The table lists effective hole mass, effective electron mass and volume per atom for 7 crystals that contain arsenic, calculated with rSCAN in GPAW 26.7.0.

\begin{tabular}{lrrr}
\hline
crystal & hole mass (mₑ) & electron mass (mₑ) & volume per atom (Å³) \\
\hline
Li3As (Fm-3m) & 0.4 & 0.39 & 14.4 \\
AlB2As3 (I-4m2) & 0.2 & 0.34 & 16.5 \\
AlGaAsP (Pmm2) & 0.3 & 0.33 & 21.7 \\
Mg3AsP (Cmme) & 0.5 & 0.29 & 22.4 \\
Al2SbAs (P-4m2) & 0.2 & 0.18 & 26.0 \\
Ga2AsP (R3m) & 0.2 & 0.11 & 21.7 \\
AlGa2As3 (I-4m2) & 0.2 & 0.08 & 22.9 \\
\hline
\end{tabular}

The largest volume per atom in the table belongs to Al2SbAs (26.0 Å³), the smallest to Li3As (14.4 Å³). A larger effective electron mass mostly goes with a smaller volume per atom in this table. Mg3AsP and Ga2AsP do not follow this tendency. Mg3AsP has the larger effective electron mass (0.29 mₑ against 0.11 mₑ), but its volume per atom is larger (22.4 Å³ against 21.7 Å³).